### Point defects in crystals that contain phosphorus and their change in volume per atom and distance to the site's neighbours

This section reports the change in volume per atom and distance to the site's neighbours of 16 point defects in crystals that contain phosphorus. The values were computed at the PET-OMAD-S level using UPET.

```
crystal,crystal structure,defect,change in volume (%),mean distance to neighbours (Å)
TaNbAsP,Cm,25% Si,0.9,2.552
Al5AsP4,I-4,"Ge-doped, cell of 40 atoms",0.4,2.418
TlBAsP,R3m,14.3% Ge,-1.0,2.202
AlGa4P5,R3m,6.67% Si,0.6,2.368
AlGa2Sb2P,P3m1,"Pb-doped, cell of 24 atoms",2.6,2.842
GaInP2,R3m,25% Mg,-0.7,2.463
Al2In3As3P2,Cm,11.1% S,-0.7,2.523
Ga4InP5,R3m,25% Zn,-0.7,2.363
GaP,zinc blende,"Al-doped, cell of 32 atoms",0.1,2.364
GaInAsP,R3m,"Cd-doped, cell of 28 atoms",1.0,2.588
Ta2AsP,Imm2,"20% Si, −1% biaxial strain in the (001) plane",0.3,2.557
ZnSnP2,I-42d,10% In,1.5,2.534
InTlP2,Cm,"Ge-doped, −2% biaxial strain in the (11-20) plane, cell of 36 atoms",-0.5,2.385
AlGa3AsP3,Amm2,"Pb-doped, cell of 32 atoms",2.0,2.618
In6SbP5,Cm,"Si-doped, cell of 36 atoms",0.4,2.545
Al2GaInP4,Pm,12.5% Ge,1.6,2.456
```

Crystals with a larger distance to the site's neighbours tend to have a larger change in volume per atom as well. The tendency does not hold for Ta2AsP with 20% Si and Al2GaInP4 with 12.5% Ge: Ta2AsP with 20% Si has the larger distance to the site's neighbours, 2.557 Å against 2.456 Å, but a smaller change in volume per atom, 0.3 % against 1.6 %. The tendency is broken once more by Al2In3As3P2 with 11.1% S in comparison with AlGa4P5 with 6.67% Si. Of the two, Al2In3As3P2 with 11.1% S shows the larger distance to the site's neighbours, 2.523 Å as opposed to 2.368 Å. Its change in volume per atom of -0.7 % is smaller than that of AlGa4P5 with 6.67% Si, which is 0.6 %. With distances to the site's neighbours of 2.523 Å and 2.534 Å, Al2In3As3P2 with 11.1% S and ZnSnP2 with 10% In are close in distance to the site's neighbours. In change in volume per atom they are far apart, at -0.7 % and 1.5 %.